This table covers 10 films with (110) faces. For each of them it gives the work function, density of states near the Fermi level and mean nearest-neighbour distance. The values come from optB88-vdW calculations run in CP2K.

| crystal | crystal structure | film | work function (eV) | DOS within 0.2 eV of the Fermi level (states/eV per atom) | mean nearest-neighbour distance (Å) |
|---|---|---|---|---|---|
| Ta3Nb2C5(110) | – | 8 Å, Nb at the surface | 4.3 | 0.358 | 2.05 |
| TiMoN(110) | I4_1md | 5.9 Å | 3.8 | 1.037 | 1.99 |
| Pd2Pt(110) | – | 8 Å, Pt at the surface | 5.6 | 2.333 | 2.71 |
| LaSc2S3(110) | – | 11 Å, La at the surface | 2.9 | 0.723 | 2.59 |
| NaBi(110) | P4/mmm | 4.9 Å | 3.4 | 0.350 | 3.24 |
| AlNi(110) | CsCl type | 16.4 Å | 5.0 | 0.487 | 2.48 |
| Ti2Ta3C5(110) | – | 8 Å, Ti at the surface | 3.9 | 0.373 | 2.02 |
| TaC(110) | rock salt | 9.5 Å | 4.4 | 0.377 | 2.17 |
| AgPd2(110) | – | 8 Å, Ag at the surface | 4.7 | 1.257 | 2.79 |
| Sc2InS3(110) | – | 11 Å, In at the surface | 3.6 | 0.346 | 2.59 |

No crystal in the table exceeds the mean nearest-neighbour distance of NaBi(110), which is 3.24 Å. None falls below that of TiMoN(110), which is 1.99 Å. The densities of states near the Fermi level and the mean nearest-neighbour distances of these crystals appear unrelated. NaBi(110) and Sc2InS3(110) have nearly the same density of states near the Fermi level, 0.350 states/eV per atom and 0.346 states/eV per atom. Their mean nearest-neighbour distances differ clearly, 3.24 Å against 2.59 Å.